# Calculated electron affinity and minimum direct gap of films with (100) faces

Listed below are the electron affinity and minimum direct gap of 8 films with (100) faces, as calculated with HSE06@PBE using GPAW. All calculations were performed on structures previously relaxed with PBE.

```
crystal           crystal structure                    film  electron affinity (eV)  minimum direct gap (eV)
CsNa2BO3(100)                  Pmmn                   5.9 Å                    0.93                      3.3
Mg3Zn2Sn3O8(100)                  –  8 Å, Sn at the surface                    2.88                      2.9
Si3Ge(100)                     P2/m        19.2 Å, H-capped                    3.62                      1.5
Cs2SnCl6(100)                 Fm-3m                   3.8 Å                    3.66                      4.3
Al2GaAs3(100)                  Imm2                   8.1 Å                    3.81                      2.1
GaAlAs2(100)                  P-4m2                  18.3 Å                    3.88                      1.8
Al4GaP5(100)                    I-4                   4.4 Å                    4.87                      1.3
SnSiO4(100)                    P2_1                   9.3 Å                    5.24                      4.3
```

Among the crystals in the table, 3 contain tin. Their mean minimum direct gap is 3.8 eV, while that of the others is 2.0 eV. For the crystals in the table, the minimum direct gap gives no clear indication of the electron affinity.